## Crystals of space group Imm2: calculated density, formation energy and volume per atom

This table collects calculated density, formation energy and volume per atom for 7 crystals of space group Imm2, obtained with r2SCAN in the unnamed plane-wave code. The column for mean atomic mass is derived from the formula alone.

| crystal | density (g/cm³) | formation energy (eV/atom) | mean atomic mass (u) | volume per atom (Å³) |
|---|---|---|---|---|
| La3Lu | 6.87 | 0.0394 | 147.9 | 35.771 |
| Ag7AuSn | 11.00 | -0.0093 | 119.0 | 17.955 |
| In3SbAsP | 5.34 | -0.3012 | 95.4 | 29.642 |
| CdWPb2O6 | 8.96 | -1.7282 | 80.7 | 14.943 |
| Al4GaSb5 | 4.45 | -0.2584 | 78.6 | 29.352 |
| GaIn2AsP2 | 4.89 | -0.4100 | 72.7 | 24.668 |
| Na5LiC6 | 1.61 | 0.0502 | 16.2 | 16.689 |

Crystals with a higher density mostly have a higher mean atomic mass as well, though not without exception. Against this tendency, Ag7AuSn combines a higher density than La3Lu (11.00 g/cm³ against 6.87 g/cm³) with a mean atomic mass that is lower (119.0 u against 147.9 u). The heavier atoms of La3Lu do not make it the denser crystal, because they take up more room (35.771 Å³ per atom against 17.955 Å³ for Ag7AuSn). Since density is mean atomic mass over volume per atom, this difference in volume decides the comparison. The density ranges from 1.61 g/cm³ for Na5LiC6 to 11.00 g/cm³ for Ag7AuSn.